For 11 crystals of three elements, the minimum direct gaps were calculated with LDA. The program used was VASP 6.6.1. The table below shows the results. Before these calculations, the structures had been relaxed with PBEsol, which is a different method. The column with the mean atomic mass was not calculated. It is obtained from the formula of each crystal.

```
crystal,structure,mean atomic mass (u),minimum direct gap (eV)
LuTaO4,Pmn2_1,70,4.48
ScAuO2,P6_3/mmc,68,1.88
ZrHfS4,P2_1/c,66,0.27
HfWO5,I4mm,63,1.39
YTaO4,P4/nbm,56,4.17
Ga3In2N5,C2,51,0.70
TiWO5,Pmn2_1,45,1.42
Ca2ZnN2,I4/mmm,35,1.00
Si2GeN4,P2_1/m,26,3.77
ScAlO3,Imma,24,3.43
Na2SO4,Fddd,20,4.90
```

The minimum direct gap is largest for Na2SO4, at 4.90 eV, and smallest for ZrHfS4, at 0.27 eV. In this table, the minimum direct gap and the mean atomic mass show no clear relation.